For 18 point defects in crystals that contain arsenic, the change in volume per atom and substitution energy below were calculated with MACE-MPA-0 in MACE.

```
crystal     crystal structure                                                                defect  change in volume (%)  substitution energy (eV)
GaAs                 wurtzite                                            Te-doped, cell of 36 atoms                   2.2                     2.441
Be2SiGeAs4                I-4                                            Sb-doped, cell of 40 atoms                   1.5                     0.832
TiAs                 P6_3/mmc                                            Pb-doped, cell of 32 atoms                   1.2                     2.115
CuAsS                    Pnma                                            Mn-doped, cell of 24 atoms                   1.1                     0.007
Ga3In4AsP6                 Cm                                            Se-doped, cell of 28 atoms                   1.0                    -0.239
Al2InAsP2                P3m1                                            Te-doped, cell of 54 atoms                   0.8                     0.231
Al4SbAs2P                Pmm2                                            Se-doped, cell of 32 atoms                   0.6                     0.046
BaFeCoAs2               I-4m2                                            Ni-doped, cell of 25 atoms                   0.5                    -0.303
Ga4SbAs2P                 R3m                                            Te-doped, cell of 32 atoms                   0.2                    -0.380
KMgAs                  P6_3mc                                            Sb-doped, cell of 24 atoms                   0.2                     0.618
ZrPd7As2               I4/mmm                                            Ta-doped, cell of 50 atoms                  -0.5                     1.511
Al2SbAs                 P-4m2                                             S-doped, cell of 32 atoms                  -0.9                    -0.306
AlIn2SbAs2               P3m1  Si-doped, −1.6% biaxial strain in the (0001) plane, cell of 24 atoms                  -1.3                     0.493
CrNiAs                  P-62m                                            Si-doped, cell of 27 atoms                  -1.4                    -0.697
Li4Zn4As3P              P-43m                                             C-doped, cell of 48 atoms                  -1.8                     3.542
Mg2As2O7                 C2/m                                            Si-doped, cell of 33 atoms                  -1.9                    -3.667
KBa2AsBr2               P-6m2                                            Ca-doped, cell of 24 atoms                  -2.3                     0.276
InAs              zinc blende                                             C-doped, cell of 32 atoms                  -3.1                     2.690
```

Knowing the change in volume per atom of a crystal in this table says little about its substitution energy. Averaged over the 3 crystals that contain gallium, the change in volume per atom is 1.1 %. The remaining crystals average -0.5 %. Te-doped GaAs has the largest change in volume per atom in the table (2.2 %), and C-doped InAs has the smallest (-3.1 %).